Computed formation energy, mean nearest-neighbour distance and effective electron mass of crystals that contain cadmium

The formation energy, mean nearest-neighbour distance and effective electron mass shown here for 6 crystals that contain cadmium were obtained by calculation, with PBE as the method and VASP 6.6.1 as the program. The mean atomic mass is not a calculated result. It follows directly from the formula.

```
crystal,structure,formation energy (eV/atom),mean atomic mass (u),mean nearest-neighbour distance (Å),electron mass (mₑ)
BaCdF4,R-3m,-2.96,54.3,2.4331,0.550
Li2CdGeO4,C222_1,-1.76,32.9,1.8827,0.410
ZnGa2Cd2GeO8,Cm,-1.45,45.0,1.9816,0.148
Cd5TeSeS3,Imm2,-0.58,86.5,2.6228,0.074
Cd4HgS5,R3m,-0.53,81.1,2.5720,0.077
Zn2CdHgTe4,Cm,-0.37,119.3,2.7306,0.035
```

The largest mean nearest-neighbour distance in the table belongs to Zn2CdHgTe4, at 2.7306 Å, and the smallest to Li2CdGeO4, at 1.8827 Å. Without a single exception, the crystals stand in the same order whether we rank them by mean atomic mass or by mean nearest-neighbour distance.